Below you'll find lattice parameter a and minimum optical phonon frequency of 11 crystals with the Heusler structure, as calculated with MACE-MPA-0 in MACE 0.3.16. Mean atomic masses are taken from the formulas rather than calculated.

| crystal | a (Å) | min. optical phonon at Γ (cm⁻¹) | mean atomic mass (u) |
|---|---|---|---|
| MgAlRh2 | 6.116 | 181.32 | 64 |
| TaCo2Sn | 6.115 | 117.47 | 104 |
| MnCo2Ge | 5.737 | 207.67 | 61 |
| MnFe2Si | 5.579 | 198.38 | 49 |
| CrCo2Ge | 5.760 | 177.78 | 61 |
| LiIn2Sn | 7.427 | 76.19 | 89 |
| Li2SnPb | 7.039 | 54.21 | 85 |
| GaNi2Ru | 5.863 | 130.19 | 72 |
| TaRuGe2 | 6.291 | 47.27 | 107 |
| MnCo2Pb | 6.144 | 171.91 | 95 |
| AlCo2Mo | 5.847 | 141.12 | 60 |

Of all entries, LiIn2Sn shows the largest lattice parameter a, 7.427 Å, and MnFe2Si the smallest, 5.579 Å. In general, a higher minimum optical phonon frequency goes with a smaller lattice parameter a in this table. Against the tendency, MgAlRh2 and AlCo2Mo stand the other way round in lattice parameter a: MgAlRh2 has the higher minimum optical phonon frequency (181.32 cm⁻¹ vs. 141.12 cm⁻¹), but a lattice parameter a of 6.116 Å, which is larger than 5.847 Å. Splitting the table, the 3 crystals that contain tin average 6.860 Å in lattice parameter a, and the others 5.917 Å.